For 14 crystals that contain lithium, the Poisson's ratio and Debye temperature were calculated in SIESTA 5.4.2 with LDA, and the table collects the results.

\begin{tabular}{lrr}
\hline
crystal & Poisson's ratio & elastic Debye temperature (K) \\
\hline
Li2O (antifluorite) & 0.167 & 972.9 \\
NaLi5P2 (P3m1) & 0.192 & 578.3 \\
LiAlGe (half-Heusler) & 0.161 & 515.5 \\
NaLi5As2 (P3m1) & 0.192 & 427.6 \\
NaLi5Sb2 (P3m1) & 0.186 & 331.3 \\
LiMgPtSn (F-43m) & 0.299 & 306.8 \\
CaLi2 (cubic Laves) & 0.298 & 297.7 \\
KLiSe (P4/nmm) & 0.253 & 289.0 \\
NaLiBr2 (P4/mmm) & 0.253 & 258.7 \\
NaLi5Bi2 (P3m1) & 0.187 & 249.3 \\
Li2Y (cubic Laves) & 0.340 & 239.9 \\
LiIn3P2Te2 (P-4m2) & 0.337 & 200.0 \\
Li3TaS4 (P-43m) & 0.262 & 172.6 \\
LiCuBrCl (Pm) & 0.421 & 164.4 \\
\hline
\end{tabular}

As a tendency, crystals with a higher Debye temperature showed a lower Poisson's ratio. One exception was LiMgPtSn: its Debye temperature was higher than that of NaLi5Bi2 (306.8 K against 249.3 K), yet its Poisson's ratio was higher (0.299 against 0.187). LiCuBrCl had the highest Poisson's ratio, 0.421, and LiAlGe the lowest, 0.161.